We consider here 18 crystals of space group P-4m2, whose effective electron mass, effective hole mass and band gap were computed with GLLB-SC in GPAW and are listed in the table that follows. The calculations start from structures that had been relaxed with PBEsol. Unlike the other columns, the mean atomic mass is fixed by the formula alone and was not calculated.

```
crystal	electron mass (mₑ)	mean atomic mass (u)	hole mass (mₑ)	band gap (eV)
Si7Ge8Sn	0.305	56.0	0.16	0.6
GaBP2	0.259	35.6	0.26	0.7
ZnCd2HgSe4	0.066	100.8	0.17	0.9
ZnCd2HgTe4	0.058	125.1	0.14	0.9
AlGa2InAs4	0.057	72.6	0.13	1.0
CdHgS2	0.095	94.3	0.23	1.1
ZnPbS2	0.368	84.2	0.64	1.5
MgHgSe2	0.128	95.7	0.30	1.6
Cd2SeS	0.129	84.0	0.31	1.8
GaInP2	0.117	61.6	0.22	1.9
CdPbS2	0.395	95.9	0.86	2.2
Al2AsP	0.306	40.0	0.34	2.2
BeHgS2	0.212	68.4	0.39	2.2
MgHgS2	0.209	72.3	0.48	2.4
CdZnS2	0.186	60.5	0.40	2.8
Be2TeSe	0.338	56.1	0.33	3.0
ScGaN2	0.308	35.7	1.39	3.5
ScAlN2	0.697	25.0	2.30	4.4
```

Of the crystals in the table, ScAlN2 has the largest effective electron mass, at 0.697 mₑ, and AlGa2InAs4 the smallest, at 0.057 mₑ. A larger effective electron mass tends to accompany a larger effective hole mass in this table. Compare Si7Ge8Sn with MgHgSe2: the effective electron mass is larger for Si7Ge8Sn (0.305 mₑ, against 0.128 mₑ), whereas the effective hole mass is smaller (0.16 mₑ, against 0.30 mₑ). A mean effective electron mass of 0.128 mₑ is found for the 6 crystals that contain mercury, and one of 0.289 mₑ for the remaining crystals.